### Worked example: defect formation energy, maximum shift of a host atom and outward shift of the neighbours of point defects in crystals that contain iodine

We start from a table of 15 point defects in crystals that contain iodine. The columns give the defect formation energy, maximum shift of a host atom and outward shift of the neighbours, which were obtained from PET-OMat-S calculations run in UPET 0.3.1.

| crystal | crystal structure | defect | defect formation energy (eV) | max. shift of a host atom (Å) | mean outward shift of neighbours (Å) |
|---|---|---|---|---|---|
| La2I3Br3 | P-6 | La vacancy (next to 3 Br and 6 I), cell of 23 atoms | 8.4 | 1.5 | 0.153 |
| La2Ir2I | P6_3/mmc | I vacancy, cell of 29 atoms | 3.2 | 0.0 | 0.007 |
| CsK3IBr3 | Pm-3m | Cs vacancy, cell of 31 atoms | 3.1 | 0.2 | 0.009 |
| Na3LiI4 | P-43m | Li vacancy, cell of 31 atoms | 3.0 | 0.1 | 0.061 |
| SrLi4Se2I2 | P4/mmm | I vacancy (8-fold site), cell of 35 atoms | 3.0 | 0.3 | 0.291 |
| LiIO3 | P6_3 | Li-on-I antisite, cell of 30 atoms | 2.9 | 0.8 | 0.360 |
| CsRbICl | P4mm | Rb vacancy, cell of 31 atoms | 2.6 | 0.7 | 0.191 |
| Zn2PI | – | I vacancy, sheet, cell of 35 atoms | 2.5 | 0.8 | −0.614 |
| YCI | – | I vacancy, sheet, cell of 23 atoms | 2.4 | 0.2 | 0.135 |
| Li2HgI4 | P-42m | Hg vacancy, cell of 27 atoms | 2.3 | 0.8 | −0.475 |
| TlPbI3 | Cmcm | I vacancy (site 2 of 2), cell of 29 atoms | 1.8 | 0.4 | 0.365 |
| MgCdPI | P3m1 | P vacancy, −1% biaxial strain in the (0001) plane, cell of 35 atoms | 1.3 | 0.8 | −0.194 |
| SbTe2I | Pmma | I vacancy, cell of 31 atoms | 1.1 | 0.3 | −0.100 |
| Cs2IBr | I4/mmm | I-on-Br antisite, −0.8% biaxial strain in the (001) plane, cell of 32 atoms | 0.5 | 0.1 | 0.057 |
| Mg2AlIN2 | I-4m2 | Mg-on-Al antisite, cell of 30 atoms | 0.3 | 0.2 | 0.196 |

The highest defect formation energy in the table belongs to the La vacancy in La2I3Br3 (8.4 eV). The lowest belongs to the Mg-on-Al antisite in Mg2AlIN2 (0.3 eV). Comparing outward shift of the neighbours with defect formation energy, we find no clear relation between the two in this table. Splitting the table helps here. The 3 crystals that contain bromine average 4.0 eV in defect formation energy, while the rest average 2.2 eV. All defects here are neutral. Their energies refer to atoms exchanged with the pure elements.